Computed lattice parameter a, density of states near the Fermi level and formation energy for crystals of space group Imm2 that contain nitrogen

Using PBE+D4 in CP2K, lattice parameter a, density of states near the Fermi level and formation energy were calculated for 6 crystals of space group Imm2 that contain nitrogen, and the table gives the results.

```
crystal	a (Å)	DOS within 0.2 eV of the Fermi level (states/eV per atom)	formation energy (eV/atom)
Al3AsN2	3.251	0.14	-0.9418
Ga3AsN2	3.443	0.05	-0.2872
Al3SbPN	3.643	0.21	-0.3848
Ga3SbPN	3.699	0.20	-0.0808
In3AsN2	3.761	0.10	0.0645
In3SbPN	4.017	0.24	0.0944
```

- In3SbPN shows the largest lattice parameter a here (4.017 Å), Al3AsN2 the smallest (3.251 Å).
- Crystals with a higher formation energy mostly have a larger lattice parameter a as well, though not without exceptions.
- Ga3AsN2 runs against this: its formation energy is higher than that of Al3SbPN (−0.2872 eV/atom against −0.3848 eV/atom), yet its lattice parameter a, 3.443 Å, is smaller than the 3.643 Å of Al3SbPN.
- Step by step down the group, the lattice parameter a goes up: Al3SbPN 3.643 Å, Ga3SbPN 3.699 Å, In3SbPN 4.017 Å.
- On average, the lattice parameter a is 3.786 Å for the 3 crystals that contain antimony and 3.485 Å for the others.